## Calculated mean nearest-neighbour distance, maximum zone-centre phonon frequency without LO shift and formation energy of crystals of two elements

Below are 12 crystals of two elements with their mean nearest-neighbour distance, maximum zone-centre phonon frequency without LO shift and formation energy, as calculated using GPAW with PBE. The mean atomic mass is not a calculated result. It follows directly from the formula.

\begin{tabular}{lrrrrr}
\hline
crystal & structure & mean nearest-neighbour distance (Å) & max. phonon at Γ, no LO shift (cm⁻¹) & formation energy (eV/atom) & mean atomic mass (u) \\
\hline
CsRb & P4/mmm & 5.1085 & 43 & -0.0113 & 109.19 \\
LuAg2 & I4/mmm & 3.0081 & 132 & -0.3272 & 130.24 \\
In3Cu & P4/mmm & 2.9521 & 122 & 0.0589 & 102.00 \\
Zr2Cu & I4/mmm & 2.8628 & 208 & -0.1516 & 82.00 \\
TiPd & Pmma & 2.7412 & 235 & -0.5363 & 77.14 \\
SiSn & wurtzite & 2.6211 & 336 & 0.1579 & 73.40 \\
FeCu3 & Cu3Au type & 2.5871 & 240 & 0.2186 & 61.62 \\
AgSe & zinc blende & 2.5813 & 148 & 0.0808 & 93.42 \\
SiSn & P3m1 & 2.5443 & 436 & 0.2087 & 73.40 \\
PdAs2 & Pa-3 & 2.4835 & 250 & -0.3125 & 85.42 \\
BAs & zinc blende & 2.0851 & 681 & -0.0197 & 42.87 \\
Ge5C3 & Amm2 & 1.9913 & 714 & 0.8656 & 49.90 \\
\hline
\end{tabular}

At the top of the mean nearest-neighbour distance range sits CsRb with 5.1085 Å. At the bottom is Ge5C3 with 1.9913 Å. As a general tendency, a larger mean nearest-neighbour distance goes with a lower maximum zone-centre phonon frequency without LO shift in this table.

One exception: TiPd has the larger mean nearest-neighbour distance (2.7412 Å against 2.5813 Å for AgSe), yet its maximum zone-centre phonon frequency without LO shift (235 cm⁻¹) is higher than that of AgSe (148 cm⁻¹). AgSe and SiSn (P3m1) have nearly the same mean nearest-neighbour distance (2.5813 Å and 2.5443 Å) but clearly different maximum zone-centre phonon frequencies without LO shift (148 cm⁻¹ and 436 cm⁻¹).